## Table of formation energy, volume per atom and density for crystals of three elements

For 7 crystals of three elements, the formation energy, volume per atom and density were calculated with PBE+D3(BJ) using VASP 6.6.1. The values are given below. The mean atomic mass in the table is not a result of the calculations but follows directly from the formula.

```
crystal   structure  formation energy (eV/atom)  mean atomic mass (u)  volume per atom (Å³)  density (g/cm³)
GaCuF4         Cmmm                      -1.949                 34.88                  12.7            4.571
Nb4SeS7          Cm                      -1.122                 56.25                  19.1            4.900
Cu2PI         P-6m2                       0.259                 71.24                  21.8            5.414
AlIn2As3       P3m1                      -0.231                 80.23                  26.5            5.025
HgPSe3         C2/c                      -0.110                 93.70                  24.9            6.246
TiMo3Te8         Pm                      -0.328                113.04                  24.1            7.780
Bi2AsSe3       P3m1                      -0.256                121.63                  26.7            7.565
```

A higher mean atomic mass mostly goes together with a larger volume per atom in this table. A counterexample is given by TiMo3Te8 and AlIn2As3. Although TiMo3Te8 has the higher mean atomic mass (113.04 u against 80.23 u), a smaller volume per atom is obtained for it (24.1 Å³ against 26.5 Å³). The largest volume per atom in the table is found for Bi2AsSe3 (26.7 Å³), and the smallest volume per atom for GaCuF4 (12.7 Å³).